### Crystals that contain antimony and their calculated Young's modulus, formation energy, bulk modulus and maximum zone-centre phonon frequency without LO shift

For 12 crystals that contain antimony, the Young's modulus, formation energy, bulk modulus and maximum zone-centre phonon frequency without LO shift given here were obtained from PBE calculations carried out with VASP 6.6.1.

| crystal | Young's modulus (GPa) | formation energy (eV/atom) | bulk modulus (GPa) | max. phonon at Γ, no LO shift (cm⁻¹) |
|---|---|---|---|---|
| PbSb2O6 (P-31m) | 113 | −1.44 | 93 | 621.0 |
| Na3SbSe4 (I-43m) | 16 | −0.73 | 20 | 242.4 |
| K2LiSb (Cmcm) | 21 | −0.48 | 14 | 436.9 |
| Al4GaSbAs4 (R3m) | 92 | −0.37 | 61 | 367.3 |
| RuSbAs (Pmn2_1) | 217 | −0.28 | 132 | 272.3 |
| Ga4SbAsP2 (R3m) | 92 | −0.28 | 61 | 342.8 |
| AlGa3Sb2As2 (Cm) | 78 | −0.23 | 51 | 339.2 |
| In4SbP3 (P-43m) | 67 | −0.16 | 51 | 282.5 |
| GaSb (wurtzite) | 70 | −0.15 | 45 | 213.2 |
| Al3InSb4 (P-43m) | 66 | −0.15 | 46 | 310.7 |
| Sb2Te2S (C2/m) | 24 | −0.13 | 14 | 223.1 |
| TaNb3Sb4 (Pmm2) | 153 | −0.12 | 128 | 228.6 |

The maximum zone-centre phonon frequency without LO shift is highest for PbSb2O6, at 621.0 cm⁻¹, and lowest for GaSb, at 213.2 cm⁻¹. In general, a higher formation energy goes along with a lower maximum zone-centre phonon frequency without LO shift in this set. This is not without exceptions. AlGa3Sb2As2, whose formation energy of −0.23 eV/atom is higher than that of Na3SbSe4 (−0.73 eV/atom), has a maximum zone-centre phonon frequency without LO shift of 339.2 cm⁻¹, which is higher than the 242.4 cm⁻¹ of Na3SbSe4. Al3InSb4 and RuSbAs likewise depart from the tendency, since Al3InSb4 has the higher formation energy (−0.15 eV/atom versus −0.28 eV/atom) while its maximum zone-centre phonon frequency without LO shift of 310.7 cm⁻¹ is higher than the 272.3 cm⁻¹ found for RuSbAs.